Distance to the site's neighbours and change in volume per atom, calculated for point defects in crystals that contain tin

Calculated with TPSS in VASP, the distance to the site's neighbours and change in volume per atom of 13 point defects in crystals that contain tin are listed here.

```
crystal     crystal structure                      defect  mean distance to neighbours (Å)  change in volume (%)
SnC               zinc blende                       25% B                           1.7421               −17.352
ThPdSn           half-Heusler                      25% As                           2.9126                −2.044
Ca2Sn3Pb3               P-4m2                       25% Y                           3.3863                −1.091
Ag3Sn                    Pmmn                    16.7% Zn                           2.9600                −0.929
NiSnSb2                   R3m  In-doped, cell of 28 atoms                           3.0789                −0.558
CdCu2SnTe4              I-42m  Pd-doped, cell of 32 atoms                           2.6430                 0.418
SiGe5Sn2                 P3m1                    12.5% Sb                           2.6942                 0.557
AgAuPd2Sn2              P-3m1  Hg-doped, cell of 36 atoms                           3.0350                 0.799
CuAg4AuSn4                 Pm                      25% Pb                           3.1656                 1.690
Cu3Ag3Sn2                  Pm                    16.7% Cd                           2.9601                 2.186
MgSnAs2                 I-42d  Sb-doped, cell of 32 atoms                           2.7684                 2.420
Sn2TeS3                  Ima2                    16.7% Cl                           2.8231                 2.567
SnO2                   rutile                      25% Ge                           2.6015                35.301
```

SnO2 with 25% Ge has the largest change in volume per atom in the table, 35.301 %. The smallest belongs to SnC with 25% B, with −17.352 %. Across these crystals, distance to the site's neighbours and change in volume per atom appear unrelated. With distance to the site's neighbours 2.6430 Å for Pd-doped CdCu2SnTe4 and 2.6015 Å for SnO2 with 25% Ge, the two are close, yet their changes in volume per atom differ clearly: 0.418 % against 35.301 %.